### Table of band gap, density of states near the Fermi level, Fermi velocity and volume per atom across crystals that contain gallium

The following table gives calculated band gap, density of states near the Fermi level, Fermi velocity and volume per atom for 9 crystals that contain gallium. The calculations used PW91 and were carried out in VASP.

| crystal | structure | band gap (eV) | DOS within 0.2 eV of the Fermi level (states/eV per atom) | mean Fermi velocity (×10⁵ m/s) | volume per atom (Å³) |
|---|---|---|---|---|---|
| GaInBi2 | P4/mmm | 0.0 | 0.54 | 9.6 | 28.140 |
| Ga2Pt | antifluorite | 0.0 | 0.44 | 9.5 | 18.182 |
| GaAs | rock salt | 0.0 | 0.58 | 9.3 | 19.686 |
| GaInSb2 | P4/mmm | 0.0 | 0.51 | 9.2 | 26.213 |
| GaInAs2 | P4/mmm | 0.0 | 0.40 | 8.5 | 22.623 |
| GaAs | NiAs type | 0.0 | 0.45 | 8.5 | 19.888 |
| LiGa2Rh | Heusler | 0.0 | 0.42 | 7.7 | 14.096 |
| LiGa2Ru | Heusler | 0.0 | 0.43 | 7.0 | 13.997 |
| GaNi | CsCl type | 0.0 | 0.45 | 6.8 | 12.444 |

The largest volume per atom in the table belongs to GaInBi2, and the smallest volume per atom belongs to GaNi. The table shows a positive tendency between volume per atom and Fermi velocity. A larger volume per atom mostly comes with a higher Fermi velocity. A counterexample: GaInAs2 (volume per atom 22.623 Å³, Fermi velocity 8.5 ×10⁵ m/s) and Ga2Pt (volume per atom 18.182 Å³, Fermi velocity 9.5 ×10⁵ m/s). The volume per atom of GaInAs2 is larger, yet its Fermi velocity is lower. Be aware that PW91 tends to give band gaps smaller than the measured values. With PW91, volumes are usually slightly above measured values, so densities are slightly below them.